Crystals that contain silicon: band gap, mean nearest-neighbour distance and bulk modulus

Below you'll find 9 crystals that contain silicon with their band gap, mean nearest-neighbour distance and bulk modulus. These are calculated values. The method was r2SCAN, run in the unnamed code.

```
crystal,band gap (eV),mean nearest-neighbour distance (Å),bulk modulus (GPa)
SiSn (P-6m2),0.36,2.4867,63.21
Si3Ge (P3m1),0.59,2.3706,90.82
MgSiN2 (I-42d),4.05,1.8357,188.07
Ni2Si (antifluorite),0.00,2.2790,185.13
SiGeSn2O8 (Immm),2.33,1.8571,243.33
WMoSiGe3 (Cm),0.00,2.6383,192.87
TaNbSi (P3m1),0.00,2.5356,164.99
SiGe (R-3m),0.64,2.3944,84.55
SiSn (C2/m),0.57,2.4807,63.79
```

Crystals with a larger mean nearest-neighbour distance mostly have a smaller band gap. It is a tendency, not a strict rule. Compare SiSn (C2/m) with Ni2Si. SiSn (C2/m) has the larger mean nearest-neighbour distance of the two, 2.4807 Å against 2.2790 Å. Its band gap is still larger, 0.57 eV against 0.00 eV. Similar mean nearest-neighbour distance doesn't mean similar band gap here. MgSiN2 and SiGeSn2O8 have 1.8357 Å and 1.8571 Å for the first, and 4.05 eV and 2.33 eV for the second.